We calculated the elastic constant C33, formation energy and bulk modulus of 8 crystals that contain cadmium with MACE-MPA-0 in MACE. The table gives the values.

```
crystal	structure	C33 (GPa)	formation energy (eV/atom)	bulk modulus (GPa)
Li2Ga2CdSn	R3m	62	-0.1811	35.2
MgZnCd2Sn4O12	R3	175	-1.7669	133.7
CdPb6Se7	R-3m	66	-0.5582	45.3
Zn5CdSeS5	P3m1	124	-0.7536	62.8
Cd3Hg3SeS5	P3m1	80	-0.3994	47.8
CaZn2CdO4	P3m1	137	-1.7513	97.4
Cd2SiGeO6	R3	232	-1.8518	152.0
BeCdSn2As4	I-42m	71	-0.1421	58.0
```

A higher elastic constant C33 tended to go with a lower formation energy in this set. The tendency did not hold for Cd3Hg3SeS5 and CdPb6Se7. Although the elastic constant C33 of Cd3Hg3SeS5 was higher (80 GPa, compared with 66 GPa), its formation energy came out higher (-0.3994 eV/atom, compared with -0.5582 eV/atom). We compared the 3 crystals that contain oxygen with the rest: their mean formation energy was -1.7900 eV/atom, compared with -0.4069 eV/atom for the others. The formation energy ranged from -1.8518 eV/atom for Cd2SiGeO6 to -0.1421 eV/atom for BeCdSn2As4, so these two crystals had the lowest and the highest formation energy in the set.